This table holds calculated effective electron mass and minimum direct gap for 9 crystals of three elements. The method was PBEsol, and the program was VASP.

```
crystal   structure  electron mass (mₑ)  minimum direct gap (eV)
TlCu7O4        C2/m                 0.2                    0.522
Ge2OF5         C2/m                 0.6                    3.696
YInN2           R3m                 0.1                    0.833
HgPb3Se4        R3m                 0.1                    0.634
Cs4Au6S5       P31m                 0.7                    2.268
Ag3SbO3         R3c                 1.2                    1.943
TiSeO4         Cmmm                 0.4                    1.150
Na3InF6       Fm-3m                 0.6                    4.811
SiSn3O8        Pmmm                 0.2                    1.067
```

A larger minimum direct gap usually goes with a larger effective electron mass in this table. Na3InF6 goes against this. Its minimum direct gap is larger than that of Ag3SbO3 (4.811 eV against 1.943 eV). Yet its effective electron mass is smaller (0.6 mₑ against 1.2 mₑ).